# The effective hole mass, effective electron mass and energy above the bulk of sheets that contain tin

The effective hole mass, effective electron mass and energy above the bulk of 8 sheets that contain tin were computed with rev-vdW-DF2. Quantum ESPRESSO was used for all runs, and the table shows the results.

```
crystal,form,hole mass (mₑ),electron mass (mₑ),energy above the bulk (J/m²)
V2Sn3O8,2 layers,1.3,2.62,0.34
GeSnS3,2 layers,0.7,2.03,0.37
SnPS3,single layer,0.5,0.77,0.25
PtSn2S6,single layer,0.5,0.76,0.30
ZrSn2S6,2 layers,0.4,0.66,0.30
PtSnS4,single layer,0.5,0.51,0.30
Sn2SbS2I3,single layer,2.3,0.31,0.32
Ge2Sn2TeS3,single layer,0.8,0.22,0.51
```

Crystals with a larger effective hole mass mostly have a higher energy above the bulk as well. SnPS3 and ZrSn2S6 break the tendency. With 0.5 mₑ, SnPS3 has a larger effective hole mass than ZrSn2S6, which has 0.4 mₑ. Yet the energy above the bulk of SnPS3, 0.25 J/m², is lower than that of ZrSn2S6, 0.30 J/m². The energy above the bulk is highest for Ge2Sn2TeS3 (0.51 J/m²) and lowest for SnPS3 (0.25 J/m²).